For 18 crystals of three elements, we report the minimum optical phonon frequency, elastic constant C11 and elastic constant C44 as obtained from calculations with r2SCAN, run in the unnamed plane-wave code.

```
crystal	min. optical phonon at Γ (cm⁻¹)	C11 (GPa)	C44 (GPa)
CuAgSn (I4/mmm)	65.17	110.01	9
GeSnPb4 (P3m1)	19.25	55.28	14
Al6CuW (P4/mmm)	52.42	172.24	17
Li2HCl (R-3m)	201.72	67.19	21
Na4LiH5 (I4/mmm)	-224.29	58.14	26
CaWO4 (I4_1/a)	84.83	152.50	34
HfSiC2 (P6_3mc)	51.12	295.77	38
Ga2CdO4 (I-4)	105.59	124.11	42
LaSi2Ge2 (P-3m1)	93.89	96.95	62
Hf2PC (P-3m1)	126.25	331.44	65
Al3CuIr (P3m1)	144.51	251.31	78
Al3InO6 (R-3)	131.89	433.30	79
Hf3MoN4 (P-6m2)	63.03	514.62	83
Al2PtRh (P4/mmm)	104.77	219.28	102
Al5RhW2 (P4/mmm)	87.63	256.11	103
GaBP2 (P-4m2)	180.00	243.72	107
HfNbN (P4/nmm)	121.47	357.01	117
Ti2AsC (R-3m)	194.64	269.36	120
```

As a rule, though not without exceptions, the crystals whose elastic constant C11 is higher are also those whose elastic constant C44 is higher. Set against Al2PtRh, HfSiC2 breaks the pattern: with 295.77 GPa its elastic constant C11 is higher than the 219.28 GPa of Al2PtRh, but with 38 GPa its elastic constant C44 is lower than the 102 GPa of Al2PtRh. The elastic constant C11 is highest for Hf3MoN4, with 514.62 GPa, and lowest for GeSnPb4, with 55.28 GPa. By convention, imaginary phonon frequencies appear in the tables as negative values, so a negative entry signals that the structure is unstable in this form.